Formation energy and volume per atom across crystals of space group Pm

Calculations with RPBE in VASP gave the formation energy and volume per atom listed here. The table holds 6 crystals of space group Pm.

```
crystal	formation energy (eV/atom)	volume per atom (Å³)
ZrTi3Si4	-0.76	15.971
Ni2PdIrSi4	-0.52	13.848
Ni2PdPtSi4	-0.50	14.041
Ni3Pt3SiGe2	-0.41	14.164
AlGa2InPN3	-0.18	14.967
Ni2PdSi4Ge	-0.14	15.406
```

In this table, formation energy and volume per atom show no clear relation. The highest formation energy in the table belongs to Ni2PdSi4Ge. The lowest belongs to ZrTi3Si4.